# Calculated values of Young's modulus and density across crystals of space group P4mm

Below we give the Young's modulus and density for 13 crystals of space group P4mm, as calculated with PET-OMAD-S in UPET.

| crystal | Young's modulus (GPa) | density (g/cm³) |
|---|---|---|
| CaSc2Ge2 | 27.9 | 3.124 |
| Hf2Nb2CN3 | 393.9 | 11.119 |
| Ti2NbAl10W3 | 147.7 | 6.877 |
| Hf3TiCN3 | 404.7 | 11.862 |
| Ca6As2Br3Cl3 | 62.7 | 3.176 |
| TiAlCu2 | 98.3 | 6.251 |
| YMg2PC | 125.1 | 3.371 |
| CaSc2Si2 | 27.1 | 2.139 |
| Ba2ScVN4 | 108.3 | 5.582 |
| CaSc2Sn2 | 28.6 | 3.627 |
| Mg2ZnGeS4 | 116.5 | 3.752 |
| Hf2Si2PBr | 201.3 | 8.438 |
| Hf3TiC2N2 | 409.4 | 11.607 |

A higher Young's modulus mostly goes with a higher density in this set. One exception is YMg2PC: its Young's modulus is higher than that of TiAlCu2 (125.1 GPa against 98.3 GPa), yet its density is lower (3.371 g/cm³ against 6.251 g/cm³). Averaged over the 4 crystals that contain hafnium, the density is 10.756 g/cm³. The other crystals give a mean of 4.211 g/cm³.